# Crystals of four elements: formation energy and maximum atomic spin moment

I calculated the formation energy and maximum atomic spin moment of 8 crystals of four elements with PBE, using SIESTA 5.4.2, and the values are collected in the table below. Keep in mind that the mean atomic mass is not a computed result. It is fixed by the composition.

```
crystal              formation energy (eV/atom)  mean atomic mass (u)  max. spin moment of an atom (μB)
Cs2Mn3SeN2 (P6/mmm)                     -0.0549                  67.2                              4.33
MnFeCo3Pt3 (P4mm)                       -0.1562                 109.1                              3.63
MnFeCo9Pt (P3m1)                         0.0264                  69.7                              3.05
Zn2CrAl3S8 (R-3m)                       -1.0235                  37.2                              2.99
La2CoNiSe6 (R-3)                        -1.0141                  86.9                              0.70
NaLaRu2O6 (P4/mmm)                      -1.8160                  46.0                              0.34
HfTi2NbO8 (C2/m)                        -3.0662                  41.3                              0.22
Y2MgTiS6 (P-6m2)                        -1.6422                  44.2                              0.00
```

As far as I can see, maximum atomic spin moment and formation energy tend to rise together here. Cs2Mn3SeN2 and MnFeCo9Pt don't fit the trend. Although Cs2Mn3SeN2 has the larger maximum atomic spin moment (4.33 μB versus 3.05 μB), its formation energy is lower: -0.0549 eV/atom against 0.0264 eV/atom.